This table holds calculated volume per atom and density for 8 crystals of three elements. The method is r2SCAN, the program VASP 6.6.1. The formula alone fixes the mean atomic mass, so it is not a result of the calculations.

| crystal | structure | volume per atom (Å³) | mean atomic mass (u) | density (g/cm³) |
|---|---|---|---|---|
| TaCo2Si2 | I4/mmm | 12.5 | 71.00 | 9.46 |
| TiTa5C6 | C2/m | 11.0 | 85.39 | 12.89 |
| AlIn3S6 | R3 | 20.9 | 56.38 | 4.48 |
| KTaS3 | cubic perovskite | 22.7 | 63.25 | 4.63 |
| Mg4As2S | P-6m2 | 26.0 | 39.87 | 2.55 |
| Zn2GaPt | F-43m | 14.5 | 98.89 | 11.33 |
| GaCuS2 | P4/mmm | 15.7 | 49.35 | 5.23 |
| Ta3Nb5P8 | P3m1 | 15.9 | 78.45 | 8.18 |

The largest volume per atom in the table belongs to Mg4As2S, 26.0 Å³, the smallest to TiTa5C6, 11.0 Å³. Crystals with a larger volume per atom mostly have a lower density. KTaS3 and AlIn3S6 run against this: KTaS3 has the larger volume per atom (22.7 Å³ against 20.9 Å³), yet its density is higher (4.63 g/cm³ against 4.48 g/cm³). With heavier atoms on average (63.25 u against 56.38 u), KTaS3 ends up denser than AlIn3S6, even though each of its atoms occupies more volume. Averaged over the 4 crystals that contain sulfur, the volume per atom is 21.3 Å³, against 13.5 Å³ for the others.